### Calculated maximum zone-centre phonon frequency without LO shift, band gap and mean nearest-neighbour distance of crystals of three elements

The table lists the maximum zone-centre phonon frequency without LO shift, band gap and mean nearest-neighbour distance of 6 crystals of three elements, calculated with r2SCAN in VASP.

| crystal | max. phonon at Γ, no LO shift (cm⁻¹) | band gap (eV) | mean nearest-neighbour distance (Å) |
|---|---|---|---|
| Ca2MgS3 (P-3m1) | 347.9 | 3.0 | 2.74 |
| RbKS (P4/nmm) | 201.7 | 2.7 | 3.17 |
| AlInAs2 (R3m) | 353.5 | 1.1 | 2.50 |
| LuNiBi (half-Heusler) | 176.6 | 0.2 | 2.75 |
| VPb2O4 (I4/mmm) | 535.8 | 0.0 | 2.12 |
| ThVB4 (Cmmm) | 898.5 | 0.0 | 2.03 |

With 2.74 Å and 2.75 Å, Ca2MgS3 and LuNiBi hardly differed in mean nearest-neighbour distance. Their band gap, however, was 3.0 eV and 0.2 eV. Crystals with a larger mean nearest-neighbour distance generally had a larger band gap, although the trend was not strict. For RbKS and Ca2MgS3, the relation was reversed: RbKS had the larger mean nearest-neighbour distance (3.17 Å, compared with 2.74 Å), yet its band gap (2.7 eV) was smaller than that of Ca2MgS3 (3.0 eV).